Maximum atomic spin moment and maximum gap near the Fermi level: point defects in crystals that contain magnesium

Below are 10 point defects in crystals that contain magnesium, each with its maximum atomic spin moment and maximum gap near the Fermi level as calculated with PBEsol in VASP.

| crystal | crystal structure | defect | max. spin moment of an atom (μB) | max. gap near the Fermi level (eV) |
|---|---|---|---|---|
| MgZnSe2 | R3m | 7.14% P | 0.215 | 1.35 |
| MgGeN2 | Pna2_1 | C-doped, cell of 32 atoms | 0.328 | 1.83 |
| Mg2SiSnN4 | I-4 | In-doped, cell of 32 atoms | 0.117 | 1.70 |
| MgZn4O5 | C2/m | Ni-doped, cell of 30 atoms | 1.513 | 0.94 |
| MgO | rock salt | close pair of N dopants, cell of 32 atoms | 0.516 | 3.27 |
| Mg2P2O7 | C2/m | Mg vacancy, cell of 32 atoms | 0.176 | 5.60 |
| MgScSe2I | I-4m2 | Mn-doped, cell of 25 atoms | 3.645 | 1.15 |
| Mg4TeSe3 | Cm | 8.33% Sb, −1.5% biaxial strain in the (001) plane | 0.251 | 1.16 |
| Mg2VBr6 | P-31m | Cd-doped, cell of 27 atoms | 2.577 | 0.90 |
| MgMn3Te4 | P-4m2 | Mn vacancy (site 1 of 2), cell of 31 atoms | 4.065 | 0.70 |

The maximum atomic spin moment ranges from 0.117 μB for In-doped Mg2SiSnN4 up to 4.065 μB for the Mn vacancy in MgMn3Te4. Crystals with a larger maximum atomic spin moment mostly have a smaller maximum gap near the Fermi level. MgZnSe2 with 7.14% P and MgO (close pair of N dopants) are one counterexample. The maximum atomic spin moment of MgO (close pair of N dopants) (0.516 μB) is larger than that of MgZnSe2 with 7.14% P (0.215 μB), but the maximum gap near the Fermi level of MgO (close pair of N dopants) (3.27 eV) is larger than that of MgZnSe2 with 7.14% P (1.35 eV).